# Summary of calculated density and volume per atom in crystals that contain oxygen

Here we summarize CHGNet 0.3.0 calculations in the chgnet package of the density and volume per atom for 10 crystals that contain oxygen.

| crystal | structure | density (g/cm³) | volume per atom (Å³) |
|---|---|---|---|
| Al2O3 | R-3 | 3.678 | 9.21 |
| ScZn2Al3O8 | R-3m | 4.407 | 10.35 |
| GeSnO4 | P-42_1m | 6.336 | 11.15 |
| InCuO3 | R3m | 6.409 | 11.73 |
| Ca2VInO6 | P2_1/c | 4.613 | 12.31 |
| Sr2TiNbO6 | P4/mmm | 5.255 | 13.02 |
| Sr2HfMnO6 | P4/mmm | 6.425 | 13.04 |
| Nd2CoO4 | I4/mmm | 7.316 | 13.34 |
| PbZrO3 | I4/mcm | 7.900 | 14.56 |
| ZnCdO2 | R3m | 5.940 | 14.66 |

Crystals with a higher density mostly have a larger volume per atom as well, though the trend is not strict. Compare Sr2HfMnO6 and ZnCdO2. The density is higher for Sr2HfMnO6 (6.425 g/cm³ against 5.940 g/cm³), but the volume per atom of Sr2HfMnO6 is smaller (13.04 Å³ against 14.66 Å³), contrary to the trend. Density is the mean atomic mass divided by the volume per atom. With the mass in u and the volume in Å³, multiplying by 1.6605 gives g/cm³.